Table of net spin moment per atom, volume per atom and formation energy for crystals that contain chromium

Calculated values of the net spin moment per atom, volume per atom and formation energy for 8 crystals that contain chromium are collected in the table. The calculations used PBE in VASP. The mean atomic mass is not a result of the calculations. It follows directly from the formula.

| crystal | net moment per atom (μB) | mean atomic mass (u) | volume per atom (Å³) | formation energy (eV/atom) |
|---|---|---|---|---|
| Mn16Cr6SiGe6 (Fm-3m) | 0.457 | 57 | 13.4 | 0.07 |
| Mn3CrO8 (C2/m) | 0.087 | 29 | 9.4 | -1.75 |
| CrMoO6 (P4/mmm) | 0.033 | 30 | 12.9 | -1.54 |
| Cr2IrB2 (Pnnm) | 0.000 | 64 | 9.7 | -0.38 |
| Ta7Cr3B8 (P6/mmm) | 0.000 | 84 | 11.1 | -0.72 |
| VCrNi9Mo (R3m) | 0.000 | 61 | 11.4 | -0.08 |
| Ba5Cr2Al3Sn (P-6m2) | 0.000 | 90 | 33.7 | -0.02 |
| TiCrPt4 (P6_3/mmc) | 0.000 | 147 | 16.7 | -0.24 |

A higher formation energy mostly goes with a larger volume per atom in this table. Against this tendency, Cr2IrB2 has a higher formation energy than CrMoO6 (-0.38 eV/atom against -1.54 eV/atom) and still a smaller volume per atom (9.7 Å³ against 12.9 Å³). Of all the crystals listed, Mn16Cr6SiGe6 has the highest formation energy (0.07 eV/atom) and Mn3CrO8 the lowest (-1.75 eV/atom).